### Distance to the site's neighbours, change in volume per atom and density of states near the Fermi level of point defects in crystals that contain aluminium

We calculate the distance to the site's neighbours, change in volume per atom and density of states near the Fermi level of 16 point defects in crystals that contain aluminium with PBEsol, using VASP 6.6.1, and collect the results below.

| crystal | crystal structure | defect | mean distance to neighbours (Å) | change in volume (%) | DOS within 0.4 eV of the Fermi level (states/eV per atom) |
|---|---|---|---|---|---|
| CrAlMo | I4mm | 11.1% Si | 2.787 | -0.9 | 0.8 |
| AlRu | CsCl type | Si-doped, cell of 32 atoms | 2.520 | -0.5 | 0.7 |
| TiNbAlC | P-3m1 | 12.5% N | 2.154 | -0.5 | 0.3 |
| TiAl | P4/mmm | W-doped, cell of 32 atoms | 2.790 | -0.5 | 0.8 |
| La3Al11 | Immm | 4.55% Zn | 2.904 | -0.4 | 0.3 |
| Al4Ag | P-6m2 | Si-doped, cell of 40 atoms | 2.838 | -0.4 | 0.4 |
| Al3Rh | Cu3Au type | Mn-doped, cell of 32 atoms | 2.693 | -0.3 | 0.4 |
| YAlIr | Imma | 8.33% Zn | 2.655 | -0.2 | 0.6 |
| Al2Co | CdI2 type | 12.5% Ga | 2.449 | 0.0 | 0.6 |
| Al2CoIr | P4/mmm | 6.25% Ga | 2.698 | 0.1 | 0.3 |
| AlCoCu | half-Heusler | Ni-doped, cell of 24 atoms | 2.375 | 0.3 | 1.0 |
| Nb3Al | Pm-3n | 12.5% Mg | 2.930 | 0.6 | 1.3 |
| Al4CoNi3 | P4/mmm | 16.7% Pt, +1.5% biaxial strain in the (001) plane | 2.698 | 2.3 | 0.5 |
| Al6Ag | C2/m | 4.17% Pb | 3.010 | 3.5 | 0.4 |
| Al3GaNi4 | P4/mmm | 16.7% In | 2.592 | 3.6 | 0.4 |
| Zr2Al4C5 | R-3m | 25% Sn | 2.192 | 5.2 | 0.1 |

Al6Ag with 4.17% Pb tops the table in distance to the site's neighbours with 3.010 Å. TiNbAlC with 12.5% N sits at the bottom with 2.154 Å. We see no clear trend linking the density of states near the Fermi level to the distance to the site's neighbours in these data.